The table lists defect formation energy, outward shift of the neighbours and maximum shift of a host atom for 15 point defects in crystals that contain niobium. All values were calculated with PBE in VASP.

| crystal | crystal structure | defect | defect formation energy (eV) | mean outward shift of neighbours (Å) | max. shift of a host atom (Å) |
|---|---|---|---|---|---|
| Ta2NbN3 | P-6 | Nb-on-Ta antisite (3-fold site), cell of 36 atoms | -0.031 | 0.006 | 0.0 |
| TaNbO5 | Pmm2 | Nb-on-Ta antisite, cell of 28 atoms | 0.522 | -0.001 | 0.0 |
| TaNbAl6 | C2/m | Ta-on-Al antisite (next to 8 Al, 3 Nb and 1 Ta), cell of 24 atoms | 1.770 | -0.003 | 0.0 |
| TiTa2NbAl12 | Pmmm | Nb-on-Al antisite (site 1 of 6), cell of 32 atoms | 0.760 | 0.020 | 0.1 |
| Nb2AlC | P6_3/mmc | Nb vacancy, cell of 31 atoms | 3.975 | -0.004 | 0.1 |
| Nb2GaC | P6_3/mmc | Ga vacancy, cell of 31 atoms | 2.618 | -0.013 | 0.1 |
| NbWSi4 | C2/m | Si-on-W antisite, cell of 36 atoms | 3.549 | 0.072 | 0.1 |
| Nb2WCN2 | P3m1 | Nb vacancy (next to 3 C and 3 N), cell of 23 atoms | 4.092 | 0.068 | 0.1 |
| NbAlCo2 | P4/mmm | Al-on-Co antisite, cell of 32 atoms | 0.403 | 0.045 | 0.1 |
| TaNb3 | Fm-3m | Ta vacancy, cell of 31 atoms | 2.396 | -0.148 | 0.1 |
| Ta2NbSi6 | C222 | Nb vacancy, cell of 35 atoms | 3.742 | -0.086 | 0.2 |
| Sr2NbRuO6 | I4/m | O vacancy (6-fold site), cell of 29 atoms | 4.666 | -0.078 | 0.2 |
| YNbSi4 | Amm2 | Y vacancy, cell of 29 atoms | 3.771 | -0.110 | 0.2 |
| K2TaNbO6 | P4mm | O vacancy (next to 1 Nb), cell of 29 atoms | 5.630 | 0.229 | 0.2 |
| YNbO4 | P2_1 | O vacancy (site 1 of 4), cell of 23 atoms | 5.247 | 0.164 | 0.4 |

The maximum shift of a host atom and the defect formation energy tend to increase together in this table. The Al-on-Co antisite in NbAlCo2 and the Ta-on-Al antisite in TaNbAl6 go against this tendency. The Al-on-Co antisite in NbAlCo2 has the larger maximum shift of a host atom of the two (0.1 Å against 0.0 Å). Yet its defect formation energy is lower: 0.403 eV against 1.770 eV. The O vacancy in K2TaNbO6 and the Nb-on-Ta antisite in Ta2NbN3 mark the two ends of the defect formation energy range. The value is 5.630 eV for the O vacancy in K2TaNbO6 and -0.031 eV for the Nb-on-Ta antisite in Ta2NbN3.